Below are calculated values of the density of states near the Fermi level and work function for 7 films with (010) faces. The method throughout was r2SCAN, run in VASP. Before these calculations, all structures were relaxed with PBEsol.

| crystal | crystal structure | film | DOS within 0.2 eV of the Fermi level (states/eV per atom) | work function (eV) |
|---|---|---|---|---|
| PtIr(010) | Pmmn | 5.8 Å | 1.40 | 5.6 |
| WMo(010) | Cmme | 4.4 Å | 0.89 | 4.5 |
| NaO2(010) | Pnnm | 13.9 Å | 0.99 | 5.1 |
| TaWSi2Ge2(010) | Amm2 | 4.6 Å | 0.73 | 4.5 |
| Ti2CN(010) | Pmmn | 6.4 Å | 0.28 | 3.3 |
| In2Te(010) | C2/m | 10.9 Å | 0.32 | 4.2 |
| NiPt5Si3(010) | Amm2 | 5.6 Å | 0.43 | 5.2 |

Taken across the table, the crystals with the larger work function mostly show the higher density of states near the Fermi level too. Compare NiPt5Si3(010) and WMo(010). Although NiPt5Si3(010) has the larger work function (5.2 eV, with 4.5 eV for WMo(010)), its density of states near the Fermi level is lower, at 0.43 states/eV per atom against 0.89 states/eV per atom. For work function, the extremes are PtIr(010) at 5.6 eV and Ti2CN(010) at 3.3 eV, the former being the largest and the latter the smallest in the set.